For 16 crystals that contain zinc, the following table gives the volume per atom, longitudinal speed of sound and maximum zone-centre phonon frequency without LO shift. These values come from calculations with Stillinger-Weber, carried out in LAMMPS.

| crystal | volume per atom (Å³) | longitudinal speed of sound (km/s) | max. phonon at Γ, no LO shift (cm⁻¹) |
|---|---|---|---|
| Zn6Se5S (P3m1) | 22.30 | 4.61 | 437.7 |
| ZnCd7Se8 (P3m1) | 26.99 | 4.10 | 307.9 |
| ZnCd2HgS4 (P3m1) | 23.51 | 4.71 | 444.6 |
| Zn4CdS5 (I-4m2) | 20.72 | 5.07 | 464.4 |
| ZnHgSeS (Pmm2) | 23.93 | 4.01 | 423.9 |
| ZnS (zinc blende) | 19.75 | 5.14 | 473.4 |
| Zn3HgTe4 (Cm) | 29.62 | 3.53 | 272.4 |
| Zn7Se6S (Imm2) | 22.38 | 4.60 | 435.0 |
| ZnCd3Te4 (P3m1) | 32.44 | 3.52 | 261.0 |
| Zn5HgTeS5 (P3m1) | 21.95 | 4.48 | 463.0 |
| Zn5Cd2S7 (R3m) | 21.13 | 5.36 | 459.6 |
| Zn3Cd4S7 (Imm2) | 22.61 | 5.08 | 456.5 |
| Zn3CdSe2S2 (P3m1) | 22.49 | 4.86 | 448.8 |
| Zn4HgTeSe4 (Imm2) | 24.96 | 4.15 | 324.8 |
| Zn5CdSe3S3 (Cm) | 22.20 | 5.13 | 443.3 |
| ZnHg7Te5Se3 (R3m) | 30.85 | 2.95 | 265.8 |

The two ends of the table in longitudinal speed of sound are Zn5Cd2S7, with 5.36 km/s, and ZnHg7Te5Se3, with 2.95 km/s, the former having the highest longitudinal speed of sound and the latter the lowest longitudinal speed of sound. On the whole, the longitudinal speed of sound and the maximum zone-centre phonon frequency without LO shift rise together: where the longitudinal speed of sound is higher, the maximum zone-centre phonon frequency without LO shift is mostly higher too, with some exceptions. Zn5CdSe3S3 and Zn5HgTeS5 run against this tendency. Zn5CdSe3S3 has the higher longitudinal speed of sound (5.13 km/s against 4.48 km/s), while its maximum zone-centre phonon frequency without LO shift of 443.3 cm⁻¹ is lower than the 463.0 cm⁻¹ of Zn5HgTeS5. The 11 crystals that contain sulfur have a mean longitudinal speed of sound of 4.82 km/s, compared with 3.65 km/s for the remaining ones.